## Shear modulus, bulk modulus and mean nearest-neighbour distance of crystals of space group C2/m

For 8 crystals of space group C2/m I calculated shear modulus, bulk modulus and mean nearest-neighbour distance with EAM. The runs were done in LAMMPS 22 Jul 2025, and the results are in the table. Mean atomic mass comes from the formula alone, not from the calculations.

```
crystal     shear modulus (GPa)  mean atomic mass (u)  bulk modulus (GPa)  mean nearest-neighbour distance (Å)
Au3Pd2                    34.76                   161               174.9                                2.818
Fe3Ni2Pd                  44.62                    65               148.3                                2.513
Au2PdPt12                 49.63                   189               244.6                                2.761
FeCo3Ni3Pt                62.26                    75               185.4                                2.513
Ta4Co7Ni                  70.79                   100               189.6                                2.529
FeNi6                     76.84                    58               168.8                                2.490
Ti3Mo5                    85.99                    78               186.4                                2.728
W3Mo4                    137.05                   134               293.6                                2.728
```

Of all entries, W3Mo4 has the highest bulk modulus, at 293.6 GPa. Fe3Ni2Pd has the lowest, at 148.3 GPa. As a rule, mean atomic mass and bulk modulus go up together here: a higher mean atomic mass mostly comes with a higher bulk modulus. Au3Pd2 and Ta4Co7Ni do not fit the tendency. The mean atomic mass of Au3Pd2 is higher (161 u against 100 u), while its bulk modulus is lower (174.9 GPa against 189.6 GPa). Splitting the table, the 4 crystals that contain nickel average 173.0 GPa in bulk modulus, against 224.9 GPa for all others.